Table of degree of spin polarisation near the Fermi level, density of states near the Fermi level and net spin moment per atom for crystals of space group Amm2

Listed below are the degree of spin polarisation near the Fermi level, density of states near the Fermi level and net spin moment per atom of 7 crystals of space group Amm2. All values were calculated with LDA using FLEUR. Relaxation of the crystal structures had been carried out with PBEsol in advance.

```
crystal	degree of spin polarisation (%)	DOS within 0.2 eV of the Fermi level (states/eV per atom)	net moment per atom (μB)
MnFeCo3Pd3	35.71	1.11	1.482
Ti3Mn3InAs	18.45	1.00	0.513
Ti3Mn3InBi	3.31	0.95	0.427
MnFePd3Pt3	4.63	0.84	1.058
MnFeNi3Pd3	34.88	0.74	1.157
FePtB2	28.47	0.60	0.207
FeNiB2	5.10	0.53	0.173
```

A tendency is seen for the net spin moment per atom to be larger in crystals whose density of states near the Fermi level is higher. An exception is Ti3Mn3InAs: its density of states near the Fermi level is higher than that of MnFeNi3Pd3 (1.00 states/eV per atom against 0.74 states/eV per atom), yet its net spin moment per atom is smaller (0.513 μB against 1.157 μB). The highest density of states near the Fermi level in the table is found for MnFeCo3Pd3 (1.11 states/eV per atom), the lowest for FeNiB2 (0.53 states/eV per atom). Some of these crystals are hypothetical, and calculations of this kind do not show whether all of them can be made.